### Single layers: electron affinity and band gap

For 15 single layers we give the electron affinity and band gap. All values were computed with HSE06@PBE using GPAW 26.7.0. All structures were first relaxed using rVV10.

```
crystal     electron affinity (eV)  band gap (eV)
BN                           0.988          5.664
PbSeO3                       2.076          4.779
AlN                          2.176          4.043
PbO                          1.827          3.551
SiP                          3.582          2.598
GeS                          3.004          2.421
GeSnI2Br2                    3.948          2.399
AgBP2S6                      4.135          2.289
MoS2                         3.872          2.267
WSe2                         3.174          2.132
SnS                          2.900          2.079
GaAsP2Se6                    3.990          1.551
MoTe2                        3.420          1.546
Sb2Se3                       4.349          1.267
GeSnBi4Te8                   4.176          1.061
```

Of all the entries, BN has the largest band gap, at 5.664 eV. The smallest is that of GeSnBi4Te8, at 1.061 eV. The electron affinity tends to fall as the band gap rises. AgBP2S6 and MoTe2 go against this: AgBP2S6 has the larger band gap (2.289 eV against 1.546 eV), yet its electron affinity is larger (4.135 eV against 3.420 eV). SiP and SnS are a further exception. SiP has the larger band gap (2.598 eV against 2.079 eV), yet its electron affinity of 3.582 eV is larger than that of SnS, which is 2.900 eV.